This table collects calculated volume per atom, formation energy and elastic constant C33 for 12 crystals that contain cadmium, obtained with PET-OMat-S in UPET. Unlike the other columns, the mean atomic mass comes directly from the formula, not from the calculations.

| crystal | structure | mean atomic mass (u) | volume per atom (Å³) | formation energy (eV/atom) | C33 (GPa) |
|---|---|---|---|---|---|
| CdPbTe2 | P3m1 | 143.7 | 42.153 | -0.332 | 40 |
| MgCdTe2 | P3m1 | 98.0 | 35.418 | -0.670 | 59 |
| CdPb2Te2Se | I4/mmm | 143.5 | 32.382 | -0.388 | 90 |
| Cd5TeSe4 | I-4m2 | 100.6 | 31.129 | -0.585 | 54 |
| ZnCdSe2 | P3m1 | 83.9 | 26.707 | -0.642 | 91 |
| Be4CdTe5 | I-4m2 | 78.6 | 25.119 | -0.361 | 84 |
| ZrCdSbN | P3m1 | 84.9 | 24.931 | -0.047 | 91 |
| Cd4SnSe5 | R-3m | 96.3 | 24.552 | -0.471 | 84 |
| CaMgCdS3 | P-62m | 45.5 | 23.120 | -1.226 | 122 |
| Zn5CdSe2S4 | P3m1 | 60.5 | 22.261 | -0.739 | 117 |
| Mn2CdSb | P-6m2 | 86.0 | 20.975 | 0.297 | 64 |
| Al5Cd2 | I4/mmm | 51.4 | 18.628 | 0.101 | 93 |

The highest elastic constant C33 in the table belongs to CaMgCdS3 (122 GPa), the lowest to CdPbTe2 (40 GPa). Most crystals with a higher mean atomic mass show a lower elastic constant C33, although the pattern is not strict. Against this tendency, CdPb2Te2Se combines a higher mean atomic mass than Mn2CdSb (143.5 u against 86.0 u) with an elastic constant C33 that is higher (90 GPa against 64 GPa).